For 12 crystals of two elements, the table gives the band gap and elastic constant C44 that GPAW 26.7.0 yields at the rSCAN level.

| crystal | band gap (eV) | C44 (GPa) |
|---|---|---|
| BaCl2 (fluorite) | 6.008 | 10.69 |
| BaS (rock salt) | 2.494 | 19.42 |
| BaO (rock salt) | 2.358 | 35.41 |
| BaSe (rock salt) | 2.300 | 16.62 |
| BaTe (rock salt) | 1.916 | 12.20 |
| GaP (zinc blende) | 1.909 | 71.48 |
| AlAs (zinc blende) | 1.796 | 58.16 |
| CuI (zinc blende) | 1.599 | 22.03 |
| AlSb (zinc blende) | 1.484 | 41.70 |
| InP (zinc blende) | 1.023 | 46.90 |
| CuCl (zinc blende) | 0.936 | 12.49 |
| PbSe (rock salt) | 0.593 | 18.50 |

The table places GaP at the top in elastic constant C44, with 71.48 GPa, and BaCl2 at the bottom, with 10.69 GPa. Across the table, the band gap gives no clear guide to the elastic constant C44. Splitting the table, we find a mean elastic constant C44 of 42.13 GPa for the 6 crystals that have the zinc-blende structure and of 18.81 GPa for all others.